Calculations with the unnamed plane-wave code at the PBEsol level yielded the surface energy, work function and mean nearest-neighbour distance reported below for 10 films with (100) faces.

```
crystal,crystal structure,film,surface energy (J/m²),work function (eV),mean nearest-neighbour distance (Å)
InTlBi2(100),Pmma,9.7 Å,0.365,3.860,3.224
La2SbTe3(100),P4/nmm,11.1 Å,0.821,4.518,3.143
ZrPtGe2(100),Pmn2_1,4.1 Å,1.302,4.543,2.628
TaW2Si6(100),C2/m,7.9 Å,2.532,4.344,2.549
Nb2Ni(100),I4/mcm,12.3 Å,2.760,3.774,2.524
ReGe2(100),C2/m,4.0 Å,1.854,4.644,2.496
MgNb2S4(100),Pnnm,14.3 Å,1.672,4.640,2.450
TiIrSi2(100),Pmn2_1,3.9 Å,1.716,4.748,2.438
Zr3Hf2N5(100),C2/m,4.6 Å,2.880,3.967,2.062
MnFeB2(100),Pmn2_1,4.4 Å,3.561,4.880,1.922
```

The surface energy tends to decrease as the mean nearest-neighbour distance increases, so that crystals whose mean nearest-neighbour distance is larger mostly show a lower surface energy. For TaW2Si6(100) and MgNb2S4(100) the tendency does not hold. With 2.549 Å, the mean nearest-neighbour distance of TaW2Si6(100) is larger than the 2.450 Å of MgNb2S4(100), yet its surface energy, 2.532 J/m², is higher than 1.672 J/m². An additional exception appears for Nb2Ni(100) and TiIrSi2(100), where the larger mean nearest-neighbour distance belongs to Nb2Ni(100) (2.524 Å, as opposed to 2.438 Å) even though the surface energy of Nb2Ni(100) is higher (2.760 J/m² compared with 1.716 J/m²). Among the crystals in the table, InTlBi2(100) has the largest mean nearest-neighbour distance (3.224 Å), whereas MnFeB2(100) has the smallest (1.922 Å).